Computed band gaps across crystals that contain oxygen

Here are 6 crystals that contain oxygen, with their band gaps as calculated with LDA+SOC using VASP. Before these calculations, the crystal structures had been relaxed with PBEsol. Unlike the other columns, the mean atomic mass needs no calculation, since the formula alone fixes it.

```
crystal,structure,mean atomic mass (u),band gap (eV)
SnO2,rutile,50,0.92
SnO2,P1,50,2.22
Sr2FePbO6,I4/m,53,0.00
Ca2FePbO6,I4/m,44,0.00
ScBiO3,R3c,60,2.67
Ba2FePbO6,Fm-3m,63,0.00
```

On average, the band gap comes to 0.00 eV for the 3 crystals that contain lead, and to 1.94 eV for the rest. Whatever connection there may be between mean atomic mass and band gap, it does not show up in these numbers.